**Crystals of space group P4/mmm that contain platinum: formation energy, volume per atom and density of states near the Fermi level**

Below you'll find 11 crystals of space group P4/mmm that contain platinum with their formation energy, volume per atom and density of states near the Fermi level. These are calculated values. The method was LDA, run in Quantum ESPRESSO. The mean atomic mass column comes straight from the formula, not from any calculation.

```
crystal     formation energy (eV/atom)  volume per atom (Å³)  DOS within 0.2 eV of the Fermi level (states/eV per atom)  mean atomic mass (u)
AlCuPt2                        −0.7210                  13.3                                                        0.2                 120.2
Ti2PtW                         −0.5765                  14.8                                                        0.6                 118.7
InPt5Si                        −0.5544                  15.3                                                        0.4                 159.8
LiIn2AgPt4                     −0.4697                  15.4                                                        0.3                 140.6
Al3Cu2Pt                       −0.4612                  13.1                                                        0.3                  67.2
ZnIn2AgPt4                     −0.4205                  15.5                                                        0.2                 147.9
Mn6NiPtN2                      −0.3631                   9.8                                                        1.2                  61.1
In2CuAgPt4                     −0.3537                  15.3                                                        0.2                 147.7
In2AgAuPt4                     −0.3353                  16.0                                                        0.2                 164.3
Ta2PtW                         −0.2868                  16.1                                                        0.8                 185.2
PtWMo2                         −0.0966                  14.9                                                        0.8                 142.7
```

The volume per atom of Ta2PtW is the largest here, 16.1 Å³. The volume per atom of Mn6NiPtN2 is the smallest, 9.8 Å³. Crystals with a larger volume per atom mostly have a higher mean atomic mass as well. It is a tendency, not a strict rule. Against this, LiIn2AgPt4 has a larger volume per atom than InPt5Si (15.4 Å³ against 15.3 Å³). Its mean atomic mass, 140.6 u, is lower than that of InPt5Si, 159.8 u. The mean volume per atom is 15.5 Å³ for the 5 crystals that contain indium. It is 13.7 Å³ for all others. AlCuPt2 and Al3Cu2Pt have nearly the same volume per atom, 13.3 Å³ and 13.1 Å³. Their mean atomic mass differs clearly, 120.2 u against 67.2 u. Volumes from LDA tend to be a little smaller than measured ones. The densities are therefore a little too high. These results do not tell us which of the crystals can be made. Some have never been made and exist only on paper.